### Table of density of states near the Fermi level and maximum atomic spin moment for films that contain nickel

Here you'll find 17 films that contain nickel. For each, the density of states near the Fermi level and maximum atomic spin moment were calculated with r2SCAN in VASP. These calculations start from structures that were relaxed with PBEsol beforehand.

```
crystal         crystal structure                    film  DOS within 0.2 eV of the Fermi level (states/eV per atom)  max. spin moment of an atom (μB)
FeNi2(001)                   P2/m                  18.1 Å                                                      0.799                               3.1
AlNi3(311)             Cu3Au type                   6.4 Å                                                      0.737                               0.6
Co4Ni(001)                   Immm                   6.1 Å                                                      0.870                               2.0
FeNi4Pd2(100)                C2/m                   4.2 Å                                                      0.942                               3.2
CoNiSi2(110)                 Pmm2                   4.3 Å                                                      0.485                               1.0
FeNiB2(010)                P2_1/m                   9.0 Å                                                      0.473                               2.2
CoNiCu2(110)                 Pmmm                   8.1 Å                                                      0.711                               2.0
Fe2Ni5(100)                  C2/m                  15.0 Å                                                      0.930                               3.0
CoNi2(0001)             CdI2 type                  12.0 Å                                                      0.959                               1.9
InNi3(10-10)             P6_3/mmc                   4.6 Å                                                      0.718                               0.7
FeNi4(100)                      –  7 Å, Ni at the surface                                                      1.094                               3.0
CoNiCu(11-20)                P3m1                   6.2 Å                                                      0.711                               2.1
CoNiRu(010)                  Pmm2                   5.3 Å                                                      1.374                               2.0
Al2Ni9Ge(0001)              P-3m1                   6.1 Å                                                      0.824                               0.5
FeNi3(100)                   Pmmn                   6.0 Å                                                      0.882                               3.2
FeNi(001)                       –  8 Å, Fe at the surface                                                      0.663                               3.1
NiCu(11-20)                     –  7 Å, Cu at the surface                                                      0.751                               0.7
```

In this table, the maximum atomic spin moment and the density of states near the Fermi level don't seem to be related in any clear way. Among these, CoNiRu(010) has the highest density of states near the Fermi level (1.374 states/eV per atom) and FeNiB2(010) has the lowest density of states near the Fermi level (0.473 states/eV per atom).